Calculations with PBEsol in the unnamed code yield the defect formation energy and outward shift of the neighbours of 15 point defects in crystals that contain carbon, which the table collects.

| crystal | crystal structure | defect | defect formation energy (eV) | mean outward shift of neighbours (Å) |
|---|---|---|---|---|
| ZrTa5C6 | P-3m1 | Zr vacancy, cell of 47 atoms | 6.3 | 0.0 |
| ZrNb3C4 | R-3m | Nb vacancy (site 1 of 2), cell of 31 atoms | 6.3 | 0.1 |
| SiCO4 | P2 | O vacancy (site 2 of 6), cell of 35 atoms | 4.5 | −0.2 |
| Hf3CN2 | Immm | Hf vacancy (site 2 of 2), cell of 29 atoms | 4.3 | 0.1 |
| Nb2CO | Imm2 | Nb vacancy (next to 4 C and 2 O), cell of 35 atoms | 4.1 | 0.1 |
| Hf3Al4C6 | R-3m | Al-on-Hf antisite (site 2 of 2), cell of 52 atoms | 4.0 | 0.0 |
| Nb3P2C | R32 | P vacancy, cell of 23 atoms | 3.2 | 0.0 |
| HfMoCN | P3m1 | Hf vacancy, cell of 35 atoms | 3.1 | 0.1 |
| HfTi3CN3 | R3m | N vacancy (site 3 of 3), +4.5% biaxial strain in the (0001) plane, cell of 31 atoms | 3.0 | 0.1 |
| Hf2CN | P-3m1 | N vacancy, cell of 35 atoms | 2.6 | 0.1 |
| Hf2Ta3C5 | R-3m | Ta-on-Hf antisite, cell of 30 atoms | 0.8 | 0.0 |
| Si4GeSn2C5 | Cm | C vacancy (site 4 of 5), cell of 35 atoms | 0.8 | −0.2 |
| Si6GeSn3C2 | P3 | Si-on-C antisite (site 1 of 2), cell of 36 atoms | 0.2 | 0.3 |
| Si4Sn3C3 | R3m | C-on-Si antisite (next to 4 Si), cell of 30 atoms | 0.1 | −0.3 |
| TaNbC2 | R-3m | Ta-on-Nb antisite, cell of 28 atoms | −0.1 | 0.0 |

The defect formation energy does not follow the outward shift of the neighbours in any recognisable way within this table. Among the crystals, 3 contain tin. Their defect formation energies average 0.4 eV, those of the others 3.5 eV.

The defects are neutral, and their energies refer to atoms exchanged with the pure elements.